The table below lists the ionisation energy, minimum direct gap and electron affinity of 8 films that contain nitrogen, calculated with LDA in Quantum ESPRESSO.

```
crystal               crystal structure                    film  ionisation energy (eV)  minimum direct gap (eV)  electron affinity (eV)
Li2TaNbN4(010)                     C2/m                   6.1 Å                   4.740                      1.5                     3.2
Al2Ga2In2As5N(11-20)                  –   8 Å, N at the surface                   5.263                      0.9                     4.4
AlGaPN(11-20)                      P3m1                   5.2 Å                   5.540                      1.5                     4.1
ZnGeN2(100)                      Pna2_1                   8.1 Å                   5.776                      1.2                     4.7
GaAlN2(11-20)                      P3m1                   7.8 Å                   5.933                      2.2                     3.7
GaN(110)                              –  8 Å, Ga at the surface                   6.026                      1.7                     4.4
KNO3(010)                          Pnma                   5.3 Å                   6.253                      3.4                     2.9
SiGeN2O(010)                         Cc                  11.2 Å                   6.876                      2.5                     4.4
```

Crystals with a larger minimum direct gap mostly have a higher ionisation energy as well. Li2TaNbN4(010) and ZnGeN2(100) go against this: Li2TaNbN4(010) has a minimum direct gap of 1.5 eV and ZnGeN2(100) one of 1.2 eV, but the ionisation energy is 4.740 eV for Li2TaNbN4(010) and 5.776 eV for ZnGeN2(100), so that of Li2TaNbN4(010) is lower. KNO3(010) has the largest minimum direct gap in the table, at 3.4 eV, and Al2Ga2In2As5N(11-20) the smallest, at 0.9 eV.